For 11 crystals of three elements, the maximum atomic spin moments were calculated with PBE using FLEUR MaX-R8.1. The results are collected in the following table. The underlying structures are those obtained from an earlier relaxation with PBEsol. No calculation is involved in the mean atomic mass, which is fixed by the chemical formula.

```
crystal	structure	max. spin moment of an atom (μB)	mean atomic mass (u)
MnNi6Pt	P4/mmm	3.100	75.3
FeCo6Pt	P4/mmm	2.596	75.6
GdScFe4	F-43m	6.758	70.9
CoRu2Sn	Heusler	1.837	94.9
Co4Ag3Pd	R-3m	1.847	83.2
TiMnO3	Imma	4.244	30.2
FeCo2Ni	Pmm2	2.463	58.1
Ni2CuPt	P3m1	0.745	94.0
GaFeO3	R3c	3.885	34.7
TiFe2O4	spinel	3.555	31.9
Mn3Hg2O8	C2/m	2.599	53.4
```

As a rule, though not without exceptions, a higher mean atomic mass is accompanied by a smaller maximum atomic spin moment. Against this tendency, GdScFe4 has a higher mean atomic mass than TiFe2O4 (70.9 u and 31.9 u) but a larger maximum atomic spin moment (6.758 μB and 3.555 μB). MnNi6Pt and FeCo2Ni also depart from the tendency. The mean atomic mass of MnNi6Pt is higher (75.3 u compared with 58.1 u), but its maximum atomic spin moment is larger, at 3.100 μB against 2.463 μB for FeCo2Ni. Averaged over the 5 crystals that contain iron, the maximum atomic spin moment is 3.851 μB. The average for the other crystals is 2.395 μB.